The following minimum direct gaps of 7 crystals that contain mercury come from calculations I ran in GPAW 26.7.0 with PBE+D3. The crystal structures were relaxed beforehand with PBE+D3(BJ). Note on the table: the mean atomic mass is taken from the formula and is not a calculated quantity.

| crystal | structure | mean atomic mass (u) | minimum direct gap (eV) |
|---|---|---|---|
| MgHgS10 | C2/m | 45.46 | 0.3 |
| HgPbTeSe | P6_3mc | 153.59 | 0.6 |
| CdHgI4 | P-4m2 | 136.77 | 1.5 |
| Hg2SiO4 | Fddd | 70.47 | 1.5 |
| CdHg3Br8 | P-42m | 112.78 | 1.6 |
| ZnHgI4 | P-4m2 | 128.93 | 1.6 |
| CdHgCl4 | C2/m | 75.80 | 2.7 |

I find the largest value of minimum direct gap for CdHgCl4, 2.7 eV, and the smallest for MgHgS10, 0.3 eV. I see no clear relation between minimum direct gap and mean atomic mass in this table. The 3 crystals that contain cadmium have a mean minimum direct gap of 1.9 eV, against 1.0 eV for the others.